The table below lists the gap between filled and empty levels, maximum atomic spin moment, change in volume per atom and distance to the site's neighbours of 14 point defects in crystals that contain nitrogen, all of which I calculated with r2SCAN in the unnamed code.

| crystal | crystal structure | defect | gap between filled and empty levels (eV) | max. spin moment of an atom (μB) | change in volume (%) | mean distance to neighbours (Å) |
|---|---|---|---|---|---|---|
| Sr6AlGaN6 | P-6 | Si-doped, cell of 28 atoms | 0.00 | 0.20 | 6.15 | 2.333 |
| AgBC4N4 | P-43m | Zn-doped, cell of 40 atoms | 0.00 | 0.15 | 4.82 | 1.987 |
| AlBN2 | Pmc2_1 | Pb-doped, cell of 32 atoms | 0.41 | 0.19 | 4.71 | 2.177 |
| GaN | I-4m2 | Ge-doped, −2.4% biaxial strain in the (001) plane, cell of 32 atoms | 0.00 | 0.14 | 3.54 | 2.247 |
| CsCSN | Pnma | Al-doped, cell of 32 atoms | 1.31 | 0.57 | 2.63 | 1.791 |
| MgSiN2 | Pna2_1 | Na-doped, cell of 32 atoms | 0.07 | 0.28 | 1.65 | 2.294 |
| Ti4AlN3 | P6_3/mmc | 4.17% S | 0.00 | 0.06 | 1.58 | 2.245 |
| Ag3SeNO3 | R3c | Bi-doped, cell of 32 atoms | 0.00 | 0.13 | 1.39 | 2.055 |
| Si3N4 | P6_3/m | C-doped, cell of 28 atoms | 1.22 | 0.40 | 1.36 | 1.803 |
| Hf3Ge3N8 | Imm2 | C-doped, cell of 28 atoms | 0.60 | 0.39 | 1.35 | 2.156 |
| MgCN2 | P6_3/mmc | Au-doped, cell of 72 atoms | 0.60 | 0.42 | 1.21 | 2.367 |
| Si5GeN8 | I-4 | Ga-doped, cell of 56 atoms | 0.00 | 0.06 | 1.03 | 1.916 |
| InN | wurtzite | Na-doped, cell of 48 atoms | 0.00 | 0.37 | 0.61 | 2.345 |
| GaInN2 | Cm | C-doped, cell of 36 atoms | 0.40 | 0.37 | 0.58 | 2.092 |

Taking only the 3 crystals that contain aluminium, I get a mean maximum atomic spin moment of 0.15 μB. For the rest the mean is 0.30 μB. On the whole, the gap between filled and empty levels is larger where the maximum atomic spin moment is larger. Na-doped InN has a larger maximum atomic spin moment than Pb-doped AlBN2 (0.37 μB against 0.19 μB), yet its gap between filled and empty levels is smaller: 0.00 eV against 0.41 eV.